The volume per atom and effective hole mass given here for 8 crystals of space group P3 are calculated values, obtained with PBEsol in the unnamed plane-wave code.

| crystal | volume per atom (Å³) | hole mass (mₑ) |
|---|---|---|
| Si6GeSn3C2 | 19.13 | 0.3 |
| MgBe4CdTe6 | 25.59 | 0.4 |
| Al2Ga3InAsN5 | 13.12 | 0.7 |
| Sc3Al3GaIn4BN12 | 12.49 | 0.7 |
| Sc3Al3Ga3In2BN12 | 11.84 | 0.8 |
| Sc3Al3Ga2In3BN12 | 12.19 | 0.8 |
| Ba2GaIn3O8 | 18.11 | 0.9 |
| Sc3Al3Ga2B4N12 | 9.75 | 1.2 |

Crystals with a larger volume per atom tend to have a smaller effective hole mass. The tendency is not followed by Ba2GaIn3O8 and Sc3Al3GaIn4BN12. Although the volume per atom of Ba2GaIn3O8 is larger (18.11 Å³ against 12.49 Å³), its effective hole mass is larger than that of Sc3Al3GaIn4BN12 (0.9 mₑ against 0.7 mₑ). The mean volume per atom is 11.88 Å³ among the 5 crystals that contain aluminium and 20.94 Å³ among the others.